Calculated values of minimum direct gap, Poisson's ratio and refractive index for 14 crystals of space group P-3m1 are given below. All runs used PBEsol in VASP.

| crystal | minimum direct gap (eV) | Poisson's ratio | long-wavelength refractive index |
|---|---|---|---|
| Al2GaN3 | 4.0 | 0.20 | 2.430 |
| BaSr2O3 | 2.7 | 0.26 | 2.015 |
| Ba3SeS2 | 2.1 | 0.26 | 2.276 |
| Mg4ZnCdO6 | 2.2 | 0.27 | 1.989 |
| Mg2SnS3 | 1.4 | 0.27 | 2.920 |
| La2SeO2 | 2.5 | 0.28 | 2.396 |
| Hf2SN2 | 1.9 | 0.29 | 2.981 |
| ScInW2O8 | 3.2 | 0.30 | 1.921 |
| K2GeF6 | 6.0 | 0.31 | 1.450 |
| Na2AgI3 | 2.4 | 0.32 | 2.112 |
| Cs2PdC2 | 1.7 | 0.32 | 2.337 |
| ScAlCu2O4 | 2.2 | 0.34 | 2.429 |
| ScGaCu2O4 | 1.5 | 0.35 | 2.463 |
| Hf2CN4 | 2.6 | 0.41 | 2.557 |

The Poisson's ratio was highest for Hf2CN4 (0.41) and lowest for Al2GaN3 (0.20). No clear tendency linked the minimum direct gap to the Poisson's ratio among these crystals.

Whether every one of these crystals can actually be made was not settled by the calculations, and some are known only on paper.